Crystals of space group I4/m: quasiparticle mass enhancement and maximum lasting d-shell moment

This table gives the quasiparticle mass enhancement and maximum lasting d-shell moment of 11 crystals of space group I4/m. The values come from PBEsol+DMFT calculations run in w2dynamics. The structures used here come from an earlier relaxation with r2SCAN. DMFT describes the paramagnet at 600 K.

| crystal | mass enhancement | max. lasting moment of a d shell (μB) |
|---|---|---|
| Ru4W | 1.172 | 0.113 |
| CoNi2Pt12 | 1.853 | 1.680 |
| Pd4W | 1.029 | 0.019 |
| AlNi4 | 1.696 | 0.153 |
| NiPt4 | 1.342 | 0.428 |
| TiAu4 | 1.300 | 0.357 |
| CoPt4 | 2.825 | 1.672 |
| Ti5S4 | 1.245 | 0.207 |
| Ti5Se4 | 1.280 | 0.238 |
| Ta4NbC4 | 1.037 | 0.134 |
| AlPd4 | 1.051 | 0.012 |

CoPt4 has the largest quasiparticle mass enhancement, with 2.825. Pd4W has the smallest, with 1.029. The maximum lasting d-shell moment and the quasiparticle mass enhancement tend to rise together. Where the maximum lasting d-shell moment is larger, the quasiparticle mass enhancement is mostly larger too. TiAu4 and AlNi4 go against this tendency. TiAu4 has the larger maximum lasting d-shell moment of the two (0.357 μB against 0.153 μB). Yet its quasiparticle mass enhancement is smaller (1.300 against 1.696). The maximum lasting d-shell moment is almost equal for CoNi2Pt12 (1.680 μB) and CoPt4 (1.672 μB). The quasiparticle mass enhancement is 1.853 for CoNi2Pt12 and 2.825 for CoPt4.